Computed elastic constant C12 and longitudinal speed of sound for selected crystals that contain germanium

We calculated the elastic constant C12 and longitudinal speed of sound for 12 crystals that contain germanium with PBEsol in GPAW 26.7.0. The results are given in the table. Unlike the other columns, the mean atomic mass was not calculated but taken from the chemical formula.

```
crystal	structure	C12 (GPa)	mean atomic mass (u)	longitudinal speed of sound (km/s)
GeO2	P4_12_12	1.8	34.9	3.538
Ge4SeS3	Pm-3m	7.6	58.2	5.374
Sr3GeSe4	Pm-3m	15.0	81.4	4.248
K2GeF6	P-3m1	21.8	29.4	3.677
SrLi2GeS4	I-42m	29.9	37.8	5.033
TaGe	rock salt	44.9	126.8	4.604
SiGe	zinc blende	53.6	50.4	6.341
Ge3Te2Se	I4/mmm	58.9	92.0	4.373
Zr3Ti3SiGe2	P-62m	76.2	65.6	6.425
Ti3Nb3SiGe2	P-62m	119.0	66.2	6.535
Ti3Ta3SiGe2	P-62m	123.4	95.5	5.553
Ni3Ge	Cu3Au type	172.5	62.2	6.127
```

On the whole, the longitudinal speed of sound was higher where the elastic constant C12 was higher. Comparing Ge3Te2Se with Ge4SeS3 gave a counterexample. The elastic constant C12 of Ge3Te2Se, 58.9 GPa, was higher than that of Ge4SeS3, 7.6 GPa, whereas its longitudinal speed of sound, 4.373 km/s, was lower than the 5.374 km/s found for Ge4SeS3. Another departure appeared when Ti3Ta3SiGe2 was compared with SiGe. Although Ti3Ta3SiGe2 had a higher elastic constant C12 (123.4 GPa versus 53.6 GPa), the longitudinal speed of sound we obtained for it, 5.553 km/s, was lower than that of SiGe, which was 6.341 km/s.